This table lists the outward shift of the neighbours and maximum shift of a host atom of 16 cobalt vacancies, calculated with PET-OMat-S in UPET.

\begin{tabular}{lrrrr}
\hline
crystal & crystal structure & defect & mean outward shift of neighbours (Å) & max. shift of a host atom (Å) \\
\hline
Al2CoCu & P4/mmm & Co vacancy, cell of 31 atoms & -0.06 & 0.060 \\
Na2MnCoAs2 & P-4m2 & Co vacancy, cell of 23 atoms & -0.02 & 0.082 \\
CoCuSn2 & P-3m1 & Co vacancy, cell of 35 atoms & -0.01 & 0.064 \\
LiCoF4 & P2\_1/c & Co vacancy, cell of 35 atoms & 0.21 & 0.340 \\
CoGe & P2\_13 & Co vacancy, cell of 31 atoms & -0.04 & 0.100 \\
Ta4Co2N & Fd-3m & Co vacancy, cell of 27 atoms & -0.01 & 0.194 \\
Fe2Co3Cu3 & P4mm & Co vacancy (next to 4 Co, 4 Cu and 4 Fe), cell of 31 atoms & -0.02 & 0.040 \\
Al2CoIr & P4/mmm & Co vacancy, cell of 31 atoms & -0.05 & 0.051 \\
V2CoNiSi2 & P-4m2 & Co vacancy, cell of 23 atoms & -0.11 & 0.238 \\
CoNiGe2 & Pmn2\_1 & Co vacancy, cell of 31 atoms & -0.03 & 0.150 \\
LiCo2 & P6\_3/mmc & Co vacancy (site 1 of 2), cell of 35 atoms & -0.07 & 0.070 \\
Fe3Co2Ni & Cmmm & Co vacancy, cell of 23 atoms & -0.04 & 0.128 \\
TaCo6W & P4/mmm & Co vacancy (next to 8 Co and 4 Ta), −3.6\% biaxial strain in the (001) plane, cell of 31 atoms & -0.02 & 0.104 \\
LiCoO2 & R-3m & Co vacancy, cell of 27 atoms & 0.17 & 0.182 \\
CoSi & P2\_13 & Co vacancy, cell of 31 atoms & -0.03 & 0.106 \\
CoNi2RuGe4 & Pm & Co vacancy (site 2 of 2), cell of 31 atoms & -0.06 & 0.119 \\
\hline
\end{tabular}

Of the crystals listed, the Co vacancy in LiCoF4 has the largest outward shift of the neighbours (0.21 Å) and the Co vacancy in V2CoNiSi2 the smallest (-0.11 Å). In this table, the maximum shift of a host atom and the outward shift of the neighbours show no clear relation. For the 3 crystals that contain lithium, the outward shift of the neighbours averages 0.10 Å. The other crystals average -0.04 Å.